This data set lists the effective electron mass, minimum direct gap and effective hole mass of 9 crystals of three elements. All values were calculated with r2SCAN in VASP 6.6.1. The crystal structures had been relaxed beforehand with PBE, not with the method used for these calculations.

| crystal | structure | electron mass (mₑ) | minimum direct gap (eV) | hole mass (mₑ) |
|---|---|---|---|---|
| RbAlO2 | Pna2_1 | 0.39 | 4.44 | 2.0 |
| Ga4InN5 | R3m | 0.12 | 0.86 | 0.4 |
| Hf2Si3C5 | R3m | 0.78 | 1.04 | 0.5 |
| AlGa4P5 | R3m | 0.35 | 2.09 | 0.2 |
| LaNbO4 | Pmc2_1 | 1.91 | 3.29 | 1.3 |
| Ba2I2O | Cmmm | 0.61 | 3.09 | 0.7 |
| ZrGeO3 | Amm2 | 0.58 | 3.35 | 0.8 |
| Be2HgS3 | P6_3mc | 0.27 | 1.37 | 0.6 |
| Mg2Zn3O5 | R3m | 0.26 | 1.78 | 0.9 |

At 4.44 eV, the minimum direct gap of RbAlO2 is the largest in the table, whereas that of Ga4InN5, at 0.86 eV, is the smallest. Sorting the table by minimum direct gap shows that the effective hole mass is mostly larger where the minimum direct gap is larger, though not in every case. AlGa4P5 and Hf2Si3C5 go against this tendency. The minimum direct gap of AlGa4P5 is larger (2.09 eV compared with 1.04 eV), but its effective hole mass, at 0.2 mₑ, is smaller than the 0.5 mₑ of Hf2Si3C5. Splitting the table, the 5 crystals that contain oxygen average 3.19 eV in minimum direct gap, and the remainder 1.34 eV.